Volume per atom, density and formation energy for a set of crystals of space group Cm that contain carbon

The table lists the volume per atom, density and formation energy of 8 crystals of space group Cm that contain carbon. All values were calculated with rev-vdW-DF2 in VASP.

```
crystal	volume per atom (Å³)	density (g/cm³)	formation energy (eV/atom)
Ta2W4CN5	10.5	15.6	-0.603
Ta2W4C3N3	10.5	15.4	-0.596
Ta2W4C5N	10.7	15.1	-0.353
Si3C5	11.6	2.6	0.630
Pb3C5	18.7	7.6	1.306
Te3CO	22.2	6.1	0.424
Te3CS	24.1	5.9	0.668
Te3SeC	25.6	6.1	0.678
```

The volume per atom averages 24.0 Å³ over the 3 crystals that contain tellurium. Over the rest it averages 12.4 Å³. Crystals with a higher formation energy mostly have a larger volume per atom as well. There are exceptions. The tendency fails for Pb3C5 and Te3CS. Of the two, Pb3C5 has the higher formation energy, with 1.306 eV/atom against 0.668 eV/atom. But the volume per atom of Pb3C5 is smaller: 18.7 Å³ against 24.1 Å³.